The table below lists the change in volume per atom and distance to the site's neighbours of 9 point defects in crystals that contain selenium, as I calculated them with rVV10 in the unnamed plane-wave code.

```
crystal       crystal structure                      defect  change in volume (%)  mean distance to neighbours (Å)
GeSe                       Pnma                      25% Pt                −4.806                             2.50
In2SeS                   P6_3mc   N-doped, cell of 32 atoms                −2.084                             2.19
Bi2Sb2Te3Se3                R3m  As-doped, cell of 40 atoms                −1.298                             2.81
W2TeSe3                    Imm2  Ta-doped, cell of 24 atoms                 0.532                             2.61
Zr3TiSe3S5                 P3m1                    6.67% Cl                 0.641                             2.73
WMoTe2Se2                  P3m1  Bi-doped, cell of 48 atoms                 1.008                             2.90
ZrMoSe4                   P-6m2  Te-doped, cell of 24 atoms                 1.533                             2.92
WMo3Te6Se2                 P3m1  Sb-doped, cell of 48 atoms                 1.917                             2.90
TiNbSe                   P4/nmm  Te-doped, cell of 24 atoms                 2.242                             2.86
```

In most pairs of crystals, the one with the larger change in volume per atom also has the larger distance to the site's neighbours. The tendency does not hold for Te-doped TiNbSe and Te-doped ZrMoSe4. The change in volume per atom of Te-doped TiNbSe is larger (2.242 % against 1.533 %), but its distance to the site's neighbours (2.86 Å) is smaller than that of Te-doped ZrMoSe4 (2.92 Å).